# Computed values for crystals that contain zinc: Fermi velocity and density of states near the Fermi level

The table lists the Fermi velocity and density of states near the Fermi level of 8 crystals that contain zinc, calculated with r2SCAN in GPAW 26.7.0. The crystal structures were relaxed beforehand with PBEsol. Of the listed quantities, the mean atomic mass is the one that does not depend on the calculations, since the formula determines it.

\begin{tabular}{lrrr}
\hline
crystal & mean Fermi velocity (×10⁵ m/s) & mean atomic mass (u) & DOS within 0.2 eV of the Fermi level (states/eV per atom) \\
\hline
Sc2ZnPb (P4/mmm) & 3.4 & 90.62 & 0.58 \\
ZnPt3 (Cu3Au type) & 4.7 & 162.66 & 0.83 \\
NbZn3 (Cu3Au type) & 5.8 & 72.26 & 0.32 \\
Zn2NiAu (Heusler) & 8.7 & 96.61 & 0.40 \\
ZnCu2 (I4/mmm) & 11.0 & 64.16 & 0.28 \\
Zn2HgPb (F-43m) & 11.5 & 134.64 & 0.39 \\
ZnPt (P4/mmm) & 12.3 & 130.23 & 0.20 \\
ZnAg (CsCl type) & 14.8 & 86.62 & 0.23 \\
\hline
\end{tabular}

Crystals with a higher Fermi velocity tend to have a lower density of states near the Fermi level, though not without exception. Not every pair follows the tendency. ZnPt3 has the higher Fermi velocity (4.7 ×10⁵ m/s, compared with 3.4 ×10⁵ m/s for Sc2ZnPb), yet its density of states near the Fermi level is higher (0.83 states/eV per atom, compared with 0.58 states/eV per atom). The highest Fermi velocity belongs to ZnAg, at 14.8 ×10⁵ m/s. The lowest Fermi velocity belongs to Sc2ZnPb, at 3.4 ×10⁵ m/s.